### Table of electron affinity, ionisation energy and minimum direct gap for films that contain lithium

13 films that contain lithium with their electron affinity, ionisation energy and minimum direct gap, calculated with PBEsol in the unnamed plane-wave code.

| crystal | crystal structure | film | electron affinity (eV) | ionisation energy (eV) | minimum direct gap (eV) |
|---|---|---|---|---|---|
| LiCl(110) | rock salt | 8.9 Å | 1.5 | 6.60 | 5.06 |
| Li3AlGa2Se3S3(010) | Cm | 16.5 Å | 4.4 | 5.41 | 1.22 |
| Li2ScInO4(100) | I-4m2 | 6.4 Å | 2.7 | 5.32 | 2.94 |
| LiCuBrCl(11-20) | P3m1 | 9.7 Å | 3.1 | 5.19 | 2.11 |
| NaLi2Sc3N3Cl3(010) | Cm | 5.0 Å | 2.8 | 4.92 | 2.12 |
| NaLiAl2Se4(100) | C222_1 | 9.1 Å | 3.7 | 4.85 | 1.23 |
| Li9AgO5(311) | – | 14 Å, Ag at the surface | 3.7 | 4.79 | 1.15 |
| Li2HCl(10-10) | R-3m | 6.7 Å | 1.8 | 4.77 | 2.96 |
| Na5LiC6(010) | Imm2 | 12.1 Å | 1.4 | 4.69 | 3.32 |
| Li2SnN2(11-20) | P-3m1 | 9.8 Å | 3.6 | 4.39 | 0.89 |
| Li2O(311) | antifluorite | 5.5 Å | 1.4 | 3.65 | 2.36 |
| Li4CuAuSb2(11-20) | R3m | 11.3 Å | 3.4 | 3.65 | 0.24 |
| Li4HN(110) | I4_1/a | 5.1 Å | 1.7 | 3.35 | 1.63 |

Mostly, a crystal with a larger minimum direct gap has a smaller electron affinity. Against the trend, Li3AlGa2Se3S3(010) has a larger minimum direct gap than Li4CuAuSb2(11-20), 1.22 eV against 0.24 eV, while its electron affinity of 4.4 eV is larger than the 3.4 eV of Li4CuAuSb2(11-20). Minimum direct gap ranges from 0.24 eV for Li4CuAuSb2(11-20) to 5.06 eV for LiCl(110).